# Computed shear modulus, Debye temperature and elastic constant C12 for crystals of two elements

Below are 17 crystals of two elements with their shear modulus, Debye temperature and elastic constant C12. All values were calculated with PET-MAD-S 1.6+D3(BJ) using UPET 0.3.1.

```
crystal             shear modulus (GPa)  elastic Debye temperature (K)  C12 (GPa)
CdTe (zinc blende)                10.67                            140         36
TaP (I4_1md)                     103.96                            401        135
TaAs (I4_1md)                     99.62                            363        111
ZnO (zinc blende)                 38.32                            381        139
AlN (wurtzite)                   127.21                            941        124
CdSe (zinc blende)                14.57                            177         45
TaN (I4_1md)                     245.46                            598        112
SrS (rock salt)                   36.13                            345         19
CdTe (wurtzite)                   12.85                            153         33
SrO (rock salt)                   61.14                            446         46
AlAs (wurtzite)                   39.91                            382         49
SiSe2 (I-42d)                     19.29                            244          3
Sn3N4 (P6_3/m)                    30.08                            298        112
AlSb (zinc blende)                26.25                            268         41
HgSe (zinc blende)                11.68                            132         44
SrSe (rock salt)                  31.59                            278         14
GeC (P3m1)                       150.70                            725         92
```

TaN comes out on top for shear modulus with 245.46 GPa, while CdTe (zinc blende) sits at the bottom with 10.67 GPa. In most cases, the crystals with a higher shear modulus also show a higher Debye temperature. Not every pair fits. The shear modulus of TaAs is higher than that of AlAs (99.62 GPa against 39.91 GPa), and still the Debye temperature of TaAs is lower (363 K against 382 K). The mean shear modulus is 149.68 GPa across the 3 crystals that contain tantalum, compared with 43.60 GPa across the others.